**Crystals of three elements: density, mean nearest-neighbour distance and formation energy**

This page collects density, mean nearest-neighbour distance and formation energy for 14 crystals of three elements. All values come from PBEsol calculations in VASP 6.6.1.

```
crystal	structure	density (g/cm³)	mean nearest-neighbour distance (Å)	formation energy (eV/atom)
TiAlW4	Cmme	14.4	2.70	-0.007
TiV2W	Heusler	9.7	2.65	-0.007
FeCoNi6	Pmm2	9.2	2.44	-0.029
MnFe2Ni9	P4/mmm	9.0	2.46	-0.088
Hg5Te3Se2	Cm	7.9	2.72	-0.160
Zr4ZnPt	C2/m	8.8	2.87	-0.458
NbVC	P3m1	7.0	2.08	-0.486
Zn3CdSe4	P-43m	5.4	2.47	-0.627
CaEuBi	I4/mmm	7.0	3.24	-0.801
GeSnO3	cubic perovskite	6.2	2.17	-1.088
NaCoO2	R3m	5.0	2.02	-1.367
Mn2FeO4	spinel	5.3	1.95	-1.564
NbCoO4	C2/m	5.1	1.84	-2.054
Y4S5O	P2_12_12	4.1	2.48	-2.313
```

At the top of the range for density stands TiAlW4 with 14.4 g/cm³. At the bottom stands Y4S5O with 4.1 g/cm³. As a rule, where the formation energy is higher, the density is higher too. Compare Hg5Te3Se2 with Zr4ZnPt: Hg5Te3Se2 has the higher formation energy, -0.160 eV/atom against -0.458 eV/atom, while its density of 7.9 g/cm³ is lower than the 8.8 g/cm³ of Zr4ZnPt. The 5 crystals that contain oxygen have a mean density of 5.1 g/cm³, the others one of 8.7 g/cm³.